Below you will find 7 iron-doped crystals that contain platinum, each with its maximum atomic spin moment, density of states near the Fermi level and substitution energy as calculated in the unnamed plane-wave code with r2SCAN.

| crystal | crystal structure | defect | max. spin moment of an atom (μB) | DOS within 0.4 eV of the Fermi level (states/eV per atom) | substitution energy (eV) |
|---|---|---|---|---|---|
| Al2Pt | antifluorite | Fe-doped, cell of 48 atoms | 2.09 | 0.388 | 3.21 |
| Cu3Pt | Cu3Au type | Fe-doped, cell of 32 atoms | 3.27 | 0.439 | 1.32 |
| TiPt3 | Cu3Au type | Fe-doped, cell of 32 atoms | 2.72 | 0.545 | 0.71 |
| HgPt5P | P4/mmm | Fe-doped, cell of 28 atoms | 3.37 | 0.406 | 0.31 |
| Al3NiCuPt | R3m | Fe-doped, cell of 24 atoms | 3.18 | 0.460 | 0.24 |
| Ni3Pt | Cu3Au type | Fe-doped, cell of 32 atoms | 3.28 | 1.067 | -0.55 |
| AgPt3 | Cu3Au type | Fe-doped, cell of 32 atoms | 3.62 | 0.811 | -1.14 |

Of the crystals in the table, Fe-doped Ni3Pt has the highest density of states near the Fermi level (1.067 states/eV per atom) and Fe-doped Al2Pt the lowest density of states near the Fermi level (0.388 states/eV per atom). The substitution energy and the density of states near the Fermi level mostly move in opposite directions here, with a higher substitution energy usually meaning a lower density of states near the Fermi level. An example that does not fit is Fe-doped Cu3Pt, whose substitution energy of 1.32 eV is higher than the 0.31 eV of Fe-doped HgPt5P, while its density of states near the Fermi level, at 0.439 states/eV per atom, is higher than the 0.406 states/eV per atom of Fe-doped HgPt5P.

These are neutral defects, with energies given for exchange of atoms with the pure elements.